## Results for crystals of the CdI2 type: density, shortest interatomic distance and band gap

For 15 crystals of the CdI2 type, the density, shortest interatomic distance and band gap were calculated with PBE+D3(BJ), using the unnamed plane-wave code, and are collected in the table. Values of mean atomic mass are taken from the formula and were not calculated.

```
crystal  density (g/cm³)  mean atomic mass (u)  shortest distance (Å)  band gap (eV)
MnF2                3.76                 30.98                  2.147            1.7
TaS2                7.33                 81.69                  2.466            0.0
TiSe2               5.55                 68.60                  2.540            0.0
HfO2                8.23                 70.16                  2.108            4.5
GeI2                5.15                108.81                  2.999            1.9
PbO2                8.81                 79.73                  2.233            0.3
SiO2                3.47                 20.03                  1.801            6.2
ZrSe2               5.68                 83.06                  2.684            0.0
PbI2                6.10                153.67                  3.240            2.2
PtSe2               9.87                117.67                  2.526            0.0
OsO2               10.89                 74.08                  2.055            0.0
TiTe2               6.66                101.02                  2.748            0.0
NbH2                6.12                 31.64                  1.938            0.0
TiS2                3.44                 37.33                  2.409            0.0
HfS2                6.20                 80.87                  2.541            0.8
```

The shortest interatomic distance is largest for PbI2 and smallest for SiO2, with values of 3.240 Å and 1.801 Å respectively. Crystals with a larger shortest interatomic distance mostly have a higher mean atomic mass as well.

An exception is seen for TiSe2 and PbO2: TiSe2 has the larger shortest interatomic distance of the two (2.540 Å against 2.233 Å), yet its mean atomic mass is lower (68.60 u against 79.73 u). The shortest interatomic distance increases steadily down the group in the series TiS2 2.409 Å, TiSe2 2.540 Å, TiTe2 2.748 Å, in which only one element is varied.